For 15 crystals of three elements, the table gives the mean nearest-neighbour distance, density and Debye temperature. These are calculated values, obtained with HSE06 in VASP. Note the difference in origin: the mean atomic mass follows from the formula, while the other values were calculated.

\begin{tabular}{lrrrrr}
\hline
crystal & structure & mean nearest-neighbour distance (Å) & mean atomic mass (u) & density (g/cm³) & elastic Debye temperature (K) \\
\hline
CdSiSb2 & I-42d & 2.647 & 96 & 5.278 & 242 \\
KTaO3 & Cmmm & 2.131 & 54 & 6.645 & 451 \\
Rb2PtCl6 & Fm-3m & 2.602 & 64 & 3.696 & 144 \\
NbCoGe & half-Heusler & 2.440 & 75 & 8.330 & 500 \\
TaIrSn & half-Heusler & 2.674 & 164 & 13.881 & 314 \\
CdSiP2 & I-42d & 2.331 & 51 & 3.963 & 398 \\
MgZnO2 & P3m1 & 1.976 & 30 & 4.237 & 500 \\
K2PtCl6 & Fm-3m & 2.582 & 54 & 3.305 & 164 \\
TaIrSi & half-Heusler & 2.555 & 134 & 12.976 & 361 \\
CsZnSb & P-6m2 & 3.111 & 107 & 4.793 & 187 \\
Mg4TeS3 & Cm & 2.492 & 40 & 2.658 & 298 \\
GaAlN2 & P3m1 & 1.902 & 31 & 4.780 & 754 \\
TaIrGe & half-Heusler & 2.585 & 149 & 13.915 & 330 \\
CsZnAs & P-6m2 & 2.923 & 91 & 4.882 & 222 \\
AlAgS2 & P3m1 & 2.411 & 50 & 4.500 & 350 \\
\hline
\end{tabular}

The Debye temperature is highest for GaAlN2, at 754 K, and lowest for Rb2PtCl6, at 144 K. Crystals with a larger mean nearest-neighbour distance mostly have a lower Debye temperature. TaIrSn and K2PtCl6 go against the tendency. Although the mean nearest-neighbour distance of TaIrSn is larger (2.674 Å versus 2.582 Å), its Debye temperature is higher than that of K2PtCl6 (314 K versus 164 K). Compare also CsZnAs with Rb2PtCl6: with 2.923 Å against 2.602 Å, the mean nearest-neighbour distance of CsZnAs is larger, and still the Debye temperature of CsZnAs is higher, at 222 K against 144 K for Rb2PtCl6. The series TaIrSi 361 K, TaIrGe 330 K, TaIrSn 314 K differs in one element only, taken from successive rows of one group. The Debye temperature falls at every step.